Maximum atomic spin moment and gap between filled and empty levels for point defects in crystals that contain sulfur

Below are maximum atomic spin moment and gap between filled and empty levels of 9 point defects in crystals that contain sulfur, all computed with r2SCAN in VASP.

```
crystal   crystal structure                        defect  max. spin moment of an atom (μB)  gap between filled and empty levels (eV)
Mo2SeS3                   –                8.33% P, sheet                              0.16                                     0.200
ZnIn2S4                 I-4                        10% Sn                              0.18                                     0.093
AgHgAsS3                 Cc  Ag vacancy, cell of 35 atoms                              0.19                                     0.178
InS                       –                  25% P, sheet                              0.28                                     0.093
Mg7SeS6                Imm2                      8.33% Sb                              0.29                                     0.303
MgS                wurtzite  Mg vacancy, cell of 35 atoms                              0.30                                     0.000
ReSeS                 F-43m    Br-doped, cell of 24 atoms                              0.31                                     0.000
FeS2                   Pnnm    As-doped, cell of 24 atoms                              0.31                                     0.000
YS2                    C2/m    Zr-doped, cell of 24 atoms                              0.49                                     0.063
```

The 3 entries that contain selenium average 0.168 eV in gap between filled and empty levels, against 0.071 eV for all other entries. A larger gap between filled and empty levels tends to go with a smaller maximum atomic spin moment. Against this tendency, the gap between filled and empty levels of Mg7SeS6 with 8.33% Sb exceeds that of ZnIn2S4 with 10% Sn (0.303 eV against 0.093 eV), while its maximum atomic spin moment is larger: 0.29 μB against 0.18 μB. Zr-doped YS2 and the Mg vacancy in MgS are another exception. Zr-doped YS2 has the larger gap between filled and empty levels (0.063 eV against 0.000 eV), yet its maximum atomic spin moment is larger than that of the Mg vacancy in MgS (0.49 μB against 0.30 μB).